# Ionisation energy, electron affinity and band gap for a set of films that contain silicon

The table lists the ionisation energy, electron affinity and band gap of 13 films that contain silicon, calculated with RPBE in VASP 6.6.1. The geometries were taken from earlier relaxations with PBEsol.

| crystal | crystal structure | film | ionisation energy (eV) | electron affinity (eV) | band gap (eV) |
|---|---|---|---|---|---|
| ZrSiO4(100) | I-4m2 | 3.7 Å | 7.177 | 3.321 | 3.856 |
| SiO2(0001) | P3_221 | 7.3 Å | 8.380 | 4.625 | 3.755 |
| SiGeO4(001) | P2_1 | 21.1 Å | 7.915 | 5.154 | 2.761 |
| Al4SiO8(001) | C2/m | 14.8 Å | 6.396 | 3.685 | 2.711 |
| SiC(10-10) | P6_3mc | 10.7 Å, H-capped | 4.952 | 2.361 | 2.591 |
| Si3N4(0001) | P6_3/m | 7.3 Å | 5.668 | 3.742 | 1.926 |
| BaSiN2(001) | Cmce | 11.3 Å | 3.107 | 1.191 | 1.916 |
| Si3Ge(11-20) | R3m | 7.8 Å, H-capped | 4.641 | 3.392 | 1.249 |
| SiGeSn2(11-20) | R3m | 6.4 Å, H-capped | 4.605 | 3.360 | 1.245 |
| SiGeSn(100) | Ima2 | 8.2 Å, H-capped | 4.447 | 3.444 | 1.002 |
| Ca4SiGe(101) | P4/mmm | 16.4 Å | 2.709 | 2.087 | 0.623 |
| SiGe(010) | Imm2 | 19.4 Å, H-capped | 4.271 | 3.842 | 0.429 |
| WSiO4(110) | I4_1md | 8.7 Å | 4.646 | 4.245 | 0.400 |

For most crystals in the table, a higher ionisation energy corresponds to a larger band gap. WSiO4(110) has a higher ionisation energy than BaSiN2(001) (4.646 eV against 3.107 eV), but its band gap is smaller (0.400 eV against 1.916 eV). The largest band gap in the table is that of ZrSiO4(100), 3.856 eV, and the smallest is that of WSiO4(110), 0.400 eV. Of the crystals in the table, 5 contain oxygen. Their mean band gap is 2.697 eV, while that of the others is 1.373 eV.